Calculated longitudinal speed of sound, Young's modulus, mean nearest-neighbour distance and bulk modulus of crystals of space group F-43m that contain ruthenium

We calculate the longitudinal speed of sound, Young's modulus, mean nearest-neighbour distance and bulk modulus of 6 crystals of space group F-43m that contain ruthenium with PET-OMat-S in UPET, and the following table reports the results.

| crystal | longitudinal speed of sound (km/s) | Young's modulus (GPa) | mean nearest-neighbour distance (Å) | bulk modulus (GPa) |
|---|---|---|---|---|
| AlNiRhRu | 5.838 | 217.52 | 2.5723 | 203 |
| AlAgRhRu | 5.035 | 136.13 | 2.6772 | 175 |
| MnGaPtRu | 4.859 | 207.50 | 2.6414 | 185 |
| FeCoRuGe | 5.503 | 158.46 | 2.5496 | 207 |
| AlAgPtRu | 4.466 | 123.10 | 2.6997 | 176 |
| AlGaRu4O8 | 5.887 | 92.15 | 1.9326 | 191 |

The mean nearest-neighbour distance spans a range from 1.9326 Å for AlGaRu4O8 to 2.6997 Å for AlAgPtRu. A larger mean nearest-neighbour distance tends to go with a lower longitudinal speed of sound in this table. One exception concerns AlNiRhRu and FeCoRuGe: AlNiRhRu has the larger mean nearest-neighbour distance, 2.5723 Å compared with 2.5496 Å, but its longitudinal speed of sound, 5.838 km/s, is higher than the 5.503 km/s of FeCoRuGe.